**Point defects in crystals that contain nickel: calculated maximum atomic spin moment and density of states near the Fermi level**

I ran PBEsol calculations in Quantum ESPRESSO 7.5 for 15 point defects in crystals that contain nickel, and the table gives the resulting maximum atomic spin moment and density of states near the Fermi level.

| crystal | crystal structure | defect | max. spin moment of an atom (μB) | DOS within 0.4 eV of the Fermi level (states/eV per atom) |
|---|---|---|---|---|
| CoNiPt | P3m1 | Ni vacancy, cell of 26 atoms | 2.0 | 1.165 |
| NiCu | R-3m | 25% Au | 0.3 | 1.156 |
| Co3Ni4Cu | P3m1 | 25% Pd | 1.9 | 1.083 |
| FeCoNi | I4mm | 11.1% Zn | 2.5 | 1.054 |
| FeNi | R-3m | Ni vacancy, cell of 31 atoms | 2.6 | 1.051 |
| Fe5Ni3 | C222 | 20% Zn, +2% biaxial strain in the (001) plane | 2.6 | 0.920 |
| Fe2NiPt | P4/mmm | 12.5% Co | 2.8 | 0.793 |
| Ni2B | I4/mcm | 25% Co | 0.7 | 0.764 |
| MnNi | CsCl type | 25% Pt | 3.5 | 0.755 |
| MnNiP | P-62m | 16.7% Se | 2.2 | 0.684 |
| MnGaNi | P6_3/mmc | Cr-doped, cell of 36 atoms | 2.9 | 0.680 |
| SrNi4O8 | R-3m | 25% Co | 0.2 | 0.624 |
| HfCoNiSi2 | I-4m2 | 11.1% Au | 0.4 | 0.621 |
| Mn2CoNiP2 | P2_1/m | 12.5% Fe | 2.4 | 0.605 |
| MnNi2Sn | Heusler | 25% Mg | 3.4 | 0.585 |

The maximum atomic spin moment did not follow the density of states near the Fermi level in any clear way here.